This entry collects mean nearest-neighbour distance and density of 7 crystals of three elements, each obtained with r2SCAN in VASP.

| crystal | mean nearest-neighbour distance (Å) | density (g/cm³) |
|---|---|---|
| Zn3MoN4 (Pm) | 1.883 | 5.808 |
| Al2PtIr (Heusler) | 2.627 | 13.131 |
| ZnCd5O6 (P-6m2) | 2.197 | 6.712 |
| ZnHg2Se3 (I-4m2) | 2.575 | 7.162 |
| GaInS2 (I4/mcm) | 2.450 | 4.505 |
| Ta4AsP3 (Cm) | 2.537 | 11.457 |
| TaMo3As4 (Cmc2_1) | 2.542 | 9.547 |

In general, the density is higher where the mean nearest-neighbour distance is larger. ZnHg2Se3 and Ta4AsP3 go against this tendency: ZnHg2Se3 has the larger mean nearest-neighbour distance (2.575 Å against 2.537 Å), yet its density is lower (7.162 g/cm³ against 11.457 g/cm³).